## Computed defect formation energy, maximum gap near the Fermi level and maximum shift of a host atom for point defects in crystals that contain germanium

For this sheet I ran rev-vdW-DF2 calculations in VASP on 8 point defects in crystals that contain germanium. The table gives the resulting defect formation energy, maximum gap near the Fermi level and maximum shift of a host atom.

```
crystal     crystal structure                                              defect  defect formation energy (eV)  max. gap near the Fermi level (eV)  max. shift of a host atom (Å)
Ge4TeSe2S                  Pm                  Te-on-S antisite, cell of 32 atoms                           0.7                                0.44                           0.31
GeBi3SbTe7               P3m1   Sb-on-Bi antisite (site 3 of 3), cell of 36 atoms                           0.2                                0.30                           0.07
GeBi2Te4                 R-3m                    O interstitial, cell of 29 atoms                          −0.7                                0.62                           0.60
ScGe2SbTe5               P3m1   Sb-on-Ge antisite (site 2 of 2), cell of 36 atoms                           0.7                                0.37                           0.15
GeSb2Se4                  R3m                        Ge vacancy, cell of 27 atoms                           1.4                                0.26                           0.21
Sc2Ge2Te5               P-3m1  Ge-on-Te antisite (next to 3 Sc), cell of 36 atoms                           3.1                                0.30                           0.11
Ge2Sb2Te5               P-3m1  Sb-on-Te antisite (next to 6 Ge), cell of 36 atoms                           0.7                                0.24                           0.08
GeSe                      R3m                        Ge vacancy, cell of 31 atoms                           1.0                                0.42                           0.12
```

The maximum gap near the Fermi level ranges from 0.24 eV for the Sb-on-Te antisite in Ge2Sb2Te5 up to 0.62 eV for the O interstitial in GeBi2Te4. Crystals with a larger maximum shift of a host atom mostly have a larger maximum gap near the Fermi level as well.

Not every pair follows this. For the Ge vacancy in GeSb2Se4 the maximum shift of a host atom is 0.21 Å and for the Ge vacancy in GeSe it is 0.12 Å, so the Ge vacancy in GeSb2Se4 has the larger maximum shift of a host atom, yet the maximum gap near the Fermi level of the Ge vacancy in GeSb2Se4, 0.26 eV, is smaller than that of the Ge vacancy in GeSe, 0.42 eV. The mean maximum gap near the Fermi level is 0.29 eV among the 4 crystals that contain antimony and 0.45 eV among the others.

All defects here are neutral. Their energies refer to atoms exchanged with the pure elements.